We start with 7 point defects in crystals that contain silicon. Their distance to the site's neighbours and change in volume per atom were calculated with MACE-MPA-0 in MACE 0.3.16, and the table shows the results.

```
crystal   crystal structure                      defect  mean distance to neighbours (Å)  change in volume (%)
Si3Bi2O9             P6_3/m  Se-doped, cell of 28 atoms                            2.275                  7.20
NiSi                  P2_13                    12.5% Ge                            2.466                  1.99
AlSiP3                 Pnma  As-doped, cell of 40 atoms                            2.365                  0.51
Si5Ge3                 P3m1  Al-doped, cell of 32 atoms                            2.451                  0.51
PdRuSi4                R-3m  Ge-doped, cell of 24 atoms                            2.753                  0.47
Pd2SiGe              Pmc2_1  Ni-doped, cell of 32 atoms                            2.649                 -0.22
CaMgSi                 Pnma   Y-doped, cell of 24 atoms                            3.248                 -0.96
```

A larger change in volume per atom and a smaller distance to the site's neighbours tend to go together in these crystals, even if not every crystal fits the pattern. One exception is worth pointing out: NiSi with 12.5% Ge has a larger change in volume per atom than As-doped AlSiP3 (1.99 % against 0.51 %), but its distance to the site's neighbours is larger, 2.466 Å compared with 2.365 Å. Of all the crystals in the table, Y-doped CaMgSi has the largest distance to the site's neighbours, at 3.248 Å, and Se-doped Si3Bi2O9 the smallest distance to the site's neighbours, at 2.275 Å.